For 7 single layers that contain sulfur, the minimum direct gap and mean nearest-neighbour distance were computed at the PBEsol level in VASP and are listed here.

```
crystal     minimum direct gap (eV)  mean nearest-neighbour distance (Å)
TiS3                          0.215                                2.244
ZrHf2TiS8                     0.584                                2.471
As2Te2S                       0.752                                2.713
Zr2SnS6                       1.128                                2.561
AlGa2Sb3S9                    1.133                                2.498
In4Se3S                       1.774                                2.596
Cs2S                          1.795                                3.342
```

The mean nearest-neighbour distance was largest for Cs2S (3.342 Å) and smallest for TiS3 (2.244 Å). Crystals with a larger mean nearest-neighbour distance mostly had a larger minimum direct gap as well, though not in every case. Comparing As2Te2S with AlGa2Sb3S9 gave an exception. As2Te2S had a larger mean nearest-neighbour distance, 2.713 Å against 2.498 Å, and still a minimum direct gap that was smaller, 0.752 eV against 1.133 eV. The mean nearest-neighbour distance hardly separated Zr2SnS6 (2.561 Å) from In4Se3S (2.596 Å). The minimum direct gap did: 1.128 eV for Zr2SnS6, 1.774 eV for In4Se3S.